# Computed change in volume per atom, substitution energy and distance to the site's neighbours for point defects in crystals that contain indium

Below are 6 point defects in crystals that contain indium. The change in volume per atom, substitution energy and distance to the site's neighbours in the table come from PBE calculations run in VASP.

```
crystal     crystal structure                      defect  change in volume (%)  substitution energy (eV)  mean distance to neighbours (Å)
Al5Ga2InN8              P-42m  Sn-doped, cell of 32 atoms                  3.59                       4.9                           2.0915
Sc3InN4                  Pmmm  Cd-doped, cell of 32 atoms                  0.35                       1.6                           2.3773
GaIn3N4                  P3m1  Mg-doped, cell of 32 atoms                  0.59                       0.4                           2.1488
InPt5P                 P4/mmm  Zn-doped, cell of 28 atoms                 −1.25                       0.1                           2.8302
InTl                     R-3m  Mg-doped, cell of 32 atoms                 −0.74                       0.0                           3.4151
InAgO2               P6_3/mmc  Sn-doped, cell of 32 atoms                  0.67                       0.0                           2.1441
```

Mg-doped InTl has the largest distance to the site's neighbours in the table at 3.4151 Å, and Sn-doped Al5Ga2InN8 the smallest distance to the site's neighbours at 2.0915 Å. There is a tendency for the distance to the site's neighbours to be smaller where the change in volume per atom is larger. Compare Mg-doped InTl with Zn-doped InPt5P: at −0.74 % against −1.25 %, the change in volume per atom of Mg-doped InTl is larger, while its distance to the site's neighbours of 3.4151 Å is larger than the 2.8302 Å of Zn-doped InPt5P. Of these crystals, 3 contain nitrogen. Their mean distance to the site's neighbours is 2.2059 Å, while the others have a mean of 2.7965 Å.

The defect energies are for neutral defects, with atoms exchanged against the pure elements.